Here we look at 9 crystals of space group P4/mmm. For each one, the elastic constant C33, Poisson's ratio and elastic constant C13 were calculated with PBEsol, using GPAW.

| crystal | C33 (GPa) | Poisson's ratio | C13 (GPa) |
|---|---|---|---|
| K2PtF4 | 39.99 | 0.2749 | 13 |
| RbMg4As2P | 41.73 | 0.2532 | 9 |
| LiSb | 67.21 | 0.3443 | 20 |
| CuPbO2 | 134.58 | 0.3255 | 76 |
| ZrZn2In | 164.81 | 0.2426 | 70 |
| ScAlAs2 | 169.62 | 0.2833 | 40 |
| Ti2CuRu | 218.01 | 0.3370 | 146 |
| Cu2RuMo | 275.36 | 0.3516 | 184 |
| Ti3Pd5 | 297.14 | 0.3891 | 138 |

There is a tendency here: the higher the elastic constant C33, the higher the Poisson's ratio. It does not hold for every pair. Not every pair follows this. The Poisson's ratio of ScAlAs2 (0.2833) is lower than that of LiSb (0.3443), even though ScAlAs2 has a higher elastic constant C33, 169.62 GPa against 67.21 GPa. Of the crystals in the table, Ti3Pd5 has the highest Poisson's ratio, at 0.3891, and ZrZn2In has the lowest, at 0.2426.